For 11 crystals that contain tellurium, the mean nearest-neighbour distance and density were calculated with vdW-DF-C09 using SIESTA 5.4.2, and the results are given below. Unlike the other columns, the mean atomic mass was obtained from the formula alone.

```
crystal        structure  mean atomic mass (u)  mean nearest-neighbour distance (Å)  density (g/cm³)
Zn2TeS              P3m1                 72.60                               2.4006              5.1
ZnAg2GeTe2Se2         P1                 95.86                               2.5541              6.0
GaTe              P6_3mc                 98.66                               2.5718              5.4
ZrHf2Te2S4          C2/m                 92.40                               2.6028              6.1
CdHgTeS             P3m1                118.16                               2.6122              6.6
GaInTe2            P-6m2                109.94                               2.7026              5.6
AlInTe2            P-6m2                 99.25                               2.7311              5.0
CdGeTeSe           P-6m2                 97.90                               2.7313              4.8
NbTe2          CdI2 type                116.04                               2.8068              7.3
GeBiSbTe4          I-4m2                130.54                               3.0228              6.7
Pb2TeSe           Pmc2_1                155.24                               3.0900              8.1
```

Pb2TeSe had the largest mean nearest-neighbour distance in the table (3.0900 Å), and Zn2TeS had the smallest mean nearest-neighbour distance (2.4006 Å). As a tendency, the mean atomic mass was higher for crystals with a larger mean nearest-neighbour distance. Against this tendency, the mean atomic mass of CdGeTeSe (97.90 u) was lower than that of CdHgTeS (118.16 u), even though its mean nearest-neighbour distance was larger (2.7313 Å against 2.6122 Å).